# Mean nearest-neighbour distance and surface energy for films that contain lead

This table holds calculated mean nearest-neighbour distance and surface energy for 8 films that contain lead. The calculations used PET-MAD-S 1.6 as implemented in UPET.

| crystal | crystal structure | film | mean nearest-neighbour distance (Å) | surface energy (J/m²) |
|---|---|---|---|---|
| GePb3C2(11-20) | P3m1 | 4.0 Å | 2.26 | 0.6 |
| CsPbI3(010) | Pnma | 4.8 Å | 3.16 | 0.1 |
| PbSbAsO6(11-20) | P312 | 7.8 Å | 1.89 | 1.0 |
| PbS(110) | rock salt | 6.4 Å | 2.90 | 0.7 |
| Pb2SeS(11-20) | P3m1 | 6.3 Å | 2.68 | 0.5 |
| InPb4Te5(100) | I4/mmm | 9.0 Å | 3.03 | 0.3 |
| CdPbSeS(11-20) | R3m | 8.5 Å | 2.57 | 0.3 |
| PdSn2Pb2(100) | P2/c | 12.0 Å | 2.82 | 0.3 |

- In most cases, the surface energy is lower where the mean nearest-neighbour distance is larger.
- PbS(110) has a larger mean nearest-neighbour distance than CdPbSeS(11-20) (2.90 Å against 2.57 Å). Its surface energy is nevertheless higher: 0.7 J/m² against 0.3 J/m².
- For PbSbAsO6(11-20) the surface energy is 1.0 J/m², the highest surface energy listed. For CsPbI3(010) it is 0.1 J/m², the lowest surface energy listed.